# Computed density, bulk modulus, longitudinal speed of sound and shear modulus of crystals of space group Imm2

The density, bulk modulus, longitudinal speed of sound and shear modulus given here for 12 crystals of space group Imm2 came from PET-MAD-S 1.6 calculations run in UPET 0.3.1.

| crystal | density (g/cm³) | bulk modulus (GPa) | longitudinal speed of sound (km/s) | shear modulus (GPa) |
|---|---|---|---|---|
| Cd4HgTe4S | 6.0 | 39.9 | 3.09 | 12.9 |
| PtReTe2S2 | 8.1 | 44.3 | 2.80 | 14.6 |
| Al2GaSb2As | 4.5 | 55.0 | 4.63 | 31.4 |
| Ge4Sn | 5.4 | 54.8 | 4.26 | 32.0 |
| Ge9Sn | 5.3 | 57.3 | 4.40 | 34.1 |
| Al2CuAg | 6.2 | 98.4 | 4.95 | 41.1 |
| Si7GeSn2 | 3.7 | 73.3 | 5.97 | 42.6 |
| Al2Ga3As3N2 | 4.9 | 95.6 | 5.92 | 57.9 |
| Si4SnC | 3.7 | 100.3 | 6.97 | 58.1 |
| AlW2Mo | 13.1 | 209.8 | 5.19 | 106.5 |
| NbVP2 | 5.8 | 173.2 | 7.45 | 112.8 |
| ZrHf4CN4 | 12.1 | 217.4 | 5.81 | 144.0 |

A higher bulk modulus tended to go with a higher shear modulus in this table. Al2GaSb2As and Ge4Sn did not fit this. The bulk modulus of Al2GaSb2As was higher (55.0 GPa against 54.8 GPa), but its shear modulus, 31.4 GPa, was lower than the 32.0 GPa of Ge4Sn.